Below are transverse speed of sound and maximum zone-centre phonon frequency without LO shift of 11 crystals of three elements, calculated with PET-OMAD-S using UPET. Mean atomic mass comes straight from the formula, not from the calculations.

| crystal | structure | mean atomic mass (u) | transverse speed of sound (km/s) | max. phonon at Γ, no LO shift (cm⁻¹) |
|---|---|---|---|---|
| GaAl3N4 | Pm | 25.84 | 5.2 | 717 |
| Si2P2O | Cmc2_1 | 26.82 | 3.8 | 880 |
| NaGaS2 | I-42d | 39.21 | 2.2 | 366 |
| Li2InRh | F-43m | 57.90 | 2.0 | 388 |
| NbInC2 | P6_3mc | 57.94 | 2.5 | 805 |
| TaSiC2 | P6_3mc | 58.26 | 3.3 | 744 |
| TaNbC2 | Imm2 | 74.47 | 3.3 | 556 |
| ScPdSb | half-Heusler | 91.05 | 2.5 | 215 |
| TaInNi2 | Heusler | 103.29 | 2.1 | 200 |
| HfAlAu | half-Heusler | 134.15 | 2.4 | 262 |
| PtSnTe4 | P2/m | 137.36 | 1.5 | 177 |

At 5.2 km/s, the transverse speed of sound of GaAl3N4 is the highest here. The transverse speed of sound of PtSnTe4, 1.5 km/s, is the lowest. The transverse speed of sound and the maximum zone-centre phonon frequency without LO shift tend to move together: higher transverse speed of sound, higher maximum zone-centre phonon frequency without LO shift. Compare ScPdSb and Li2InRh: the transverse speed of sound of ScPdSb is higher (2.5 km/s against 2.0 km/s), while its maximum zone-centre phonon frequency without LO shift is lower (215 cm⁻¹ against 388 cm⁻¹).